Here are 10 films with (001) faces, each with its electron affinity, ionisation energy and minimum direct gap. The numbers come from calculations with PBEsol+D3(BJ), run in GPAW. The atomic positions and cells come from an earlier relaxation with r2SCAN.

| crystal | crystal structure | film | electron affinity (eV) | ionisation energy (eV) | minimum direct gap (eV) |
|---|---|---|---|---|---|
| Na2Be2O3(001) | P2_1/c | 12.3 Å | 1.546 | 4.653 | 3.11 |
| Cs3HF2(001) | Immm | 19.2 Å | 0.694 | 2.919 | 2.84 |
| Al2O3(001) | C2/m | 10.9 Å | 3.704 | 6.595 | 2.89 |
| NaMgF3(001) | Pnma | 8.0 Å | 2.095 | 7.980 | 5.88 |
| LiH(001) | rock salt | 10.1 Å | 1.584 | 3.857 | 2.49 |
| MgZnO2(001) | I4_1/amd | 10.6 Å | 3.098 | 4.509 | 2.84 |
| CsBaI3(001) | Pnma | 10.1 Å | 1.858 | 5.548 | 3.70 |
| NaIO4(001) | I4_1/a | 11.7 Å | 5.765 | 8.180 | 2.41 |
| AlGaInN3(001) | P2_1 | 9.8 Å | 4.494 | 6.115 | 1.63 |
| CaI2(001) | Pnnm | 11.4 Å | 2.357 | 5.800 | 3.47 |

There is a clear tendency here. The electron affinity is usually larger when the ionisation energy is higher. The tendency does not hold for NaMgF3(001) and MgZnO2(001). Of the two, NaMgF3(001) has the higher ionisation energy, at 7.980 eV compared with 4.509 eV. But its electron affinity of 2.095 eV is smaller than the 3.098 eV of MgZnO2(001). Of all the crystals here, NaIO4(001) has the highest ionisation energy, at 8.180 eV. Cs3HF2(001) has the lowest, at 2.919 eV.